## Computed substitution energy, maximum atomic spin moment, gap between filled and empty levels and change in volume per atom for titanium-doped crystals

The table lists the substitution energy, maximum atomic spin moment, gap between filled and empty levels and change in volume per atom of 7 titanium-doped crystals, as calculated with r2SCAN in the unnamed code.

```
crystal,crystal structure,defect,substitution energy (eV),max. spin moment of an atom (μB),gap between filled and empty levels (eV),change in volume (%)
Al4Bi2O9,Pbam,"Ti-doped, cell of 30 atoms",-3.0,0.64,1.026,-1.1
ScTaO4,C2/c,"Ti-doped, cell of 24 atoms",2.4,0.73,0.737,-0.7
BaMoO4,I4_1/a,"Ti-doped, cell of 24 atoms",2.5,0.69,0.702,0.6
InBiO3,R3c,"Ti-doped, cell of 40 atoms",-3.3,0.76,0.672,-3.1
InAg2BSe4,I-4,"Ti-doped, cell of 32 atoms",-1.0,0.87,0.545,-1.2
GaIn3P4,Cm,"Ti-doped, cell of 32 atoms",-0.2,0.71,0.341,-0.7
Na3VO4,I-42m,"Ti-doped, cell of 32 atoms",1.7,0.22,0.190,1.4
```

In general, the substitution energy is higher where the change in volume per atom is larger. An exception is seen for Ti-doped Al4Bi2O9 and Ti-doped InAg2BSe4: Ti-doped Al4Bi2O9 has the larger change in volume per atom of the two (-1.1 % against -1.2 %), yet its substitution energy is lower (-3.0 eV against -1.0 eV).

The 3 crystals that contain indium have a mean change in volume per atom of -1.7 %, against 0.0 % for the remaining crystals. The largest change in volume per atom in the table is found for Ti-doped Na3VO4 (1.4 %), the smallest for Ti-doped InBiO3 (-3.1 %).